## Table of density of states near the Fermi level and layer spacing for sheets that contain copper

In this experiment 6 sheets that contain copper were calculated with PBE+D3(BJ) in the unnamed plane-wave code, and their density of states near the Fermi level and layer spacing are set out below.

| crystal | form | DOS within 0.2 eV of the Fermi level (states/eV per atom) | layer spacing (Å) |
|---|---|---|---|
| CuSn3O4 | 3 layers | 0.208 | 4.71 |
| ZnCuAsBr | 4 layers | 0.250 | 7.00 |
| CuSnO2 | 2 layers | 0.280 | 4.37 |
| Cu2TeSe | 2 layers | 0.407 | 6.49 |
| Cu2TeS | 3 layers | 0.643 | 5.47 |
| CuBr2 | 3 layers | 0.712 | 5.90 |

Of the crystals in the table, ZnCuAsBr has the largest layer spacing, at 7.00 Å, and CuSnO2 the smallest, at 4.37 Å. The layer spacing and the density of states near the Fermi level show no evident connection here.